This table covers 8 point defects in crystals that contain nickel. The maximum shift of a host atom, maximum atomic spin moment and outward shift of the neighbours shown for each were calculated with PBEsol, with the unnamed code as the code.

```
crystal,crystal structure,defect,max. shift of a host atom (Å),max. spin moment of an atom (μB),mean outward shift of neighbours (Å)
NiCu,P4/mmm,"Ni-on-Cu antisite, cell of 32 atoms",0.018,0.42,-0.012
FeNi6Pt,P4/mmm,"Pt-on-Ni antisite (next to 4 Fe and 8 Ni), cell of 32 atoms",0.055,2.79,0.052
FeNi4Pd2Pt,Pmm2,"Ni vacancy (site 4 of 4), −0.5% biaxial strain in the (010) plane, cell of 31 atoms",0.069,2.96,-0.022
FeNiPt2,P4/mmm,"Pt vacancy, cell of 31 atoms",0.107,3.17,-0.055
FeNi3B4,Pm,"Fe vacancy, cell of 31 atoms",0.112,0.54,0.005
Mn2NiAuSb2,R3m,"Au-on-Ni antisite, cell of 24 atoms",0.157,3.97,0.130
ZnNi3O4,R-3m,"Ni vacancy, cell of 31 atoms",0.216,1.33,0.178
MgNiO3,R-3,"Ni vacancy, cell of 39 atoms",0.233,0.46,0.187
```

For the maximum shift of a host atom, the range runs from 0.018 Å for the Ni-on-Cu antisite in NiCu up to 0.233 Å for the Ni vacancy in MgNiO3. The maximum shift of a host atom and the outward shift of the neighbours mostly move together here. A crystal with a larger maximum shift of a host atom usually also has a larger outward shift of the neighbours. The trend does not hold for the Pt vacancy in FeNiPt2 and the Ni-on-Cu antisite in NiCu. The maximum shift of a host atom is 0.107 Å for the Pt vacancy in FeNiPt2 and 0.018 Å for the Ni-on-Cu antisite in NiCu, while the outward shift of the neighbours is -0.055 Å for the Pt vacancy in FeNiPt2, which is smaller than the -0.012 Å of the Ni-on-Cu antisite in NiCu. The mean maximum shift of a host atom is 0.086 Å for the group of 4 crystals that contain iron, against 0.156 Å outside that group.